For this report, 6 crystals that contain selenium were studied. Their mean nearest-neighbour distance and density, as calculated with PBEsol in the unnamed code, are shown in the table. Unlike the other columns, the mean atomic mass was not calculated in the runs but simply worked out from the formula.

```
crystal	mean nearest-neighbour distance (Å)	density (g/cm³)	mean atomic mass (u)
Cd4Se3S (Cm)	2.5799	5.48	89.83
Cd3HgSe4 (Cm)	2.6358	6.26	106.71
ZnAu2SnSe4 (I-4)	2.5015	7.29	111.74
Au2GeSe3 (Cm)	2.4729	8.11	117.25
Sc2Se3 (Pnma)	2.7218	5.33	65.37
ZnAl4As4Se (R3m)	2.4331	4.03	55.20
```

The highest density is found for Au2GeSe3 and the lowest for ZnAl4As4Se, with values of 8.11 g/cm³ and 4.03 g/cm³. In this table, the ranking by density and the ranking by mean atomic mass are identical.